Calculated change in volume per atom and distance to the site's neighbours of point defects in crystals that contain cadmium

This table holds calculated change in volume per atom and distance to the site's neighbours for 12 point defects in crystals that contain cadmium. I ran the calculations in UPET 0.3.1 at the PET-OMat-S level.

| crystal | crystal structure | defect | change in volume (%) | mean distance to neighbours (Å) |
|---|---|---|---|---|
| Cd3SeS2 | P3m1 | I-doped, cell of 36 atoms | 1.9 | 3.05 |
| Cd5HgSeS5 | P31m | 20% As | 2.3 | 2.63 |
| AlCdBiTe | R3m | Se-doped, cell of 28 atoms | -1.3 | 2.68 |
| GaInCdSe4 | I-4 | Sn-doped, cell of 35 atoms | 1.3 | 2.60 |
| CsCdF3 | cubic perovskite | In-doped, cell of 40 atoms | -0.1 | 2.13 |
| Cd5Te2SeS2 | R3m | I-doped, cell of 30 atoms | 3.4 | 3.13 |
| Mg4ZnCdO6 | P-3m1 | Li-doped, cell of 48 atoms | -0.5 | 2.19 |
| Al2CdSe4 | spinel | 3.12% As | 0.2 | 2.52 |
| BeCdHgSe3 | P3m1 | Au-doped, cell of 24 atoms | -1.6 | 2.59 |
| GaCdSbSe | R3m | 14.3% Ag | -0.8 | 2.70 |
| Mg2Zn3Cd3O8 | P3m1 | 25% Au | 1.8 | 2.38 |
| MgCdTe2 | R3m | 25% V, +0.75% biaxial strain in the (0001) plane | -0.9 | 2.75 |

I see no clear relation between the change in volume per atom and the distance to the site's neighbours in this table.